### Computed band gap, lattice parameter b and formation energy of some crystals of space group P2/m that contain oxygen

The table collects calculated band gap, lattice parameter b and formation energy for 13 crystals of space group P2/m that contain oxygen. The method was PBE+D3(BJ), and the program VASP. Not every crystal considered here is necessarily one that can be made. Calculations of this type do not decide the question, and some of the crystals exist only on paper.

<table>
<tr><th>crystal</th><th>band gap (eV)</th><th>b (Å)</th><th>formation energy (eV/atom)</th></tr>
<tr><td>AgSbH4O4</td><td>0.825</td><td>3.6763</td><td>−0.8069</td></tr>
<tr><td>CuBiH4O4</td><td>0.000</td><td>3.7398</td><td>−0.8291</td></tr>
<tr><td>AuBiH4O4</td><td>2.197</td><td>4.3003</td><td>−0.8560</td></tr>
<tr><td>AgBiH4O4</td><td>1.112</td><td>3.7611</td><td>−0.8560</td></tr>
<tr><td>InAgH4O4</td><td>0.402</td><td>3.4548</td><td>−0.9629</td></tr>
<tr><td>GaAgH4O4</td><td>0.955</td><td>3.1697</td><td>−1.0031</td></tr>
<tr><td>YAgH4O4</td><td>1.619</td><td>3.5984</td><td>−1.4866</td></tr>
<tr><td>MgZnH4O4</td><td>3.111</td><td>3.1831</td><td>−1.4895</td></tr>
<tr><td>CaCdH4O4</td><td>2.671</td><td>3.5741</td><td>−1.5195</td></tr>
<tr><td>GeSn3O8</td><td>1.841</td><td>3.1485</td><td>−1.5331</td></tr>
<tr><td>NbGaO4</td><td>2.441</td><td>3.0324</td><td>−2.1032</td></tr>
<tr><td>Sc4CCl4O</td><td>0.000</td><td>3.3688</td><td>−2.1134</td></tr>
<tr><td>TaNb3O8</td><td>0.000</td><td>2.9788</td><td>−2.2989</td></tr>
</table>

Looking down the column for formation energy, we find the highest value for AgSbH4O4 (−0.8069 eV/atom) and the lowest for TaNb3O8 (−2.2989 eV/atom). On the whole, the formation energy is higher where the lattice parameter b is larger, though the tendency is not without exceptions. Not every pair fits, however. For CaCdH4O4 and GaAgH4O4 the lattice parameter b is 3.5741 Å and 3.1697 Å, and the formation energy is −1.5195 eV/atom and −1.0031 eV/atom, so the larger lattice parameter b here goes with the lower formation energy. The mean formation energy is −1.0900 eV/atom for the 9 crystals that contain hydrogen and −2.0122 eV/atom for the rest of the table.